The following table gives calculated volume per atom and density for 14 crystals of space group I4/mmm. The calculations used rev-vdW-DF2 and were carried out in CP2K.

\begin{tabular}{lrr}
\hline
crystal & volume per atom (Å³) & density (g/cm³) \\
\hline
MgN2 & 10.1 & 2.860 \\
ScAl8Cu4 & 15.0 & 4.384 \\
Al2Cd & 19.1 & 4.826 \\
ScCo2Si2 & 13.5 & 5.396 \\
Ti3Nb & 17.2 & 5.694 \\
Ge5Te4Se & 26.8 & 5.892 \\
Ti2Ag & 17.1 & 6.601 \\
SrAg2Ge2 & 22.1 & 6.730 \\
TaAl3 & 15.9 & 6.839 \\
BaRu2As2 & 21.8 & 7.470 \\
Ba2IrO4 & 15.7 & 8.024 \\
Rh & 14.3 & 11.938 \\
InAu2 & 19.5 & 14.450 \\
Pt & 15.6 & 20.716 \\
\hline
\end{tabular}

The volume per atom spans a range from 10.1 Å³ for MgN2 up to 26.8 Å³ for Ge5Te4Se. No clear trend links volume per atom to density in this set of crystals.

Density follows directly from two numbers, the mean atomic mass and the volume per atom, as their ratio. Using u and Å³, the ratio times 1.6605 is the density in g/cm³. Compare Ba2IrO4 (volume per atom 15.7 Å³) with Pt (volume per atom 15.6 Å³). The volume per atom is nearly the same, yet the density is 8.024 g/cm³ in one case and 20.716 g/cm³ in the other.